Germanium vacancies: computed maximum shift of a host atom, defect formation energy and outward shift of the neighbours

The table lists the maximum shift of a host atom, defect formation energy and outward shift of the neighbours of 11 germanium vacancies, which we calculate with PET-OMat-S in UPET 0.3.1.

```json
[
  {"crystal": "Si2Ge5Sn", "crystal structure": "P3m1", "defect": "Ge vacancy (next to 4 Si), cell of 31 atoms", "max. shift of a host atom (Å)": 2.1, "defect formation energy (eV)": 2.5, "mean outward shift of neighbours (Å)": -0.6},
  {"crystal": "GaGeTe", "crystal structure": "–", "defect": "Ge vacancy, sheet, cell of 23 atoms", "max. shift of a host atom (Å)": 1.3, "defect formation energy (eV)": 2.1, "mean outward shift of neighbours (Å)": -0.5},
  {"crystal": "Si3Ge4Sn", "crystal structure": "P-43m", "defect": "Ge vacancy, cell of 31 atoms", "max. shift of a host atom (Å)": 1.7, "defect formation energy (eV)": 1.9, "mean outward shift of neighbours (Å)": -0.5},
  {"crystal": "SiGe5", "crystal structure": "I-4m2", "defect": "Ge vacancy (site 3 of 3), cell of 29 atoms", "max. shift of a host atom (Å)": 0.4, "defect formation energy (eV)": 2.9, "mean outward shift of neighbours (Å)": -0.3},
  {"crystal": "Si5Ge3", "crystal structure": "Pm", "defect": "Ge vacancy (site 1 of 3), cell of 31 atoms", "max. shift of a host atom (Å)": 0.5, "defect formation energy (eV)": 3.2, "mean outward shift of neighbours (Å)": -0.3},
  {"crystal": "SiGe", "crystal structure": "I-4m2", "defect": "Ge vacancy (next to 4 Si), cell of 29 atoms", "max. shift of a host atom (Å)": 0.3, "defect formation energy (eV)": 3.5, "mean outward shift of neighbours (Å)": -0.3},
  {"crystal": "Fe3Ge", "crystal structure": "Cu3Au type", "defect": "Ge vacancy, cell of 31 atoms", "max. shift of a host atom (Å)": 0.0, "defect formation energy (eV)": 1.8, "mean outward shift of neighbours (Å)": 0.0},
  {"crystal": "ZnNi2Ge", "crystal structure": "Heusler", "defect": "Ge vacancy, cell of 31 atoms", "max. shift of a host atom (Å)": 0.1, "defect formation energy (eV)": 1.4, "mean outward shift of neighbours (Å)": 0.1},
  {"crystal": "Si3Ge3N8", "crystal structure": "C2", "defect": "Ge vacancy (site 1 of 2), cell of 27 atoms", "max. shift of a host atom (Å)": 0.2, "defect formation energy (eV)": 7.8, "mean outward shift of neighbours (Å)": 0.1},
  {"crystal": "HfGeO4", "crystal structure": "I4_1/a", "defect": "Ge vacancy, cell of 23 atoms", "max. shift of a host atom (Å)": 0.2, "defect formation energy (eV)": 10.4, "mean outward shift of neighbours (Å)": 0.2},
  {"crystal": "Si2Ge5C", "crystal structure": "P3m1", "defect": "Ge vacancy (site 3 of 5), cell of 31 atoms", "max. shift of a host atom (Å)": 0.5, "defect formation energy (eV)": 2.5, "mean outward shift of neighbours (Å)": 0.3}
]
```

The outward shift of the neighbours is largest for the Ge vacancy in Si2Ge5C, at 0.3 Å, and smallest for the Ge vacancy in Si2Ge5Sn, at -0.6 Å. The table shows a tendency for the outward shift of the neighbours to decrease as the maximum shift of a host atom increases. A comparison of the Ge vacancy in Si2Ge5C and the Ge vacancy in Fe3Ge runs against this tendency. The Ge vacancy in Si2Ge5C has the larger maximum shift of a host atom of the two (0.5 Å against 0.0 Å), while its outward shift of the neighbours (0.3 Å) is larger than that of the Ge vacancy in Fe3Ge (0.0 Å). All defects carry no charge. Their energies assume that atoms are exchanged with the pure elements.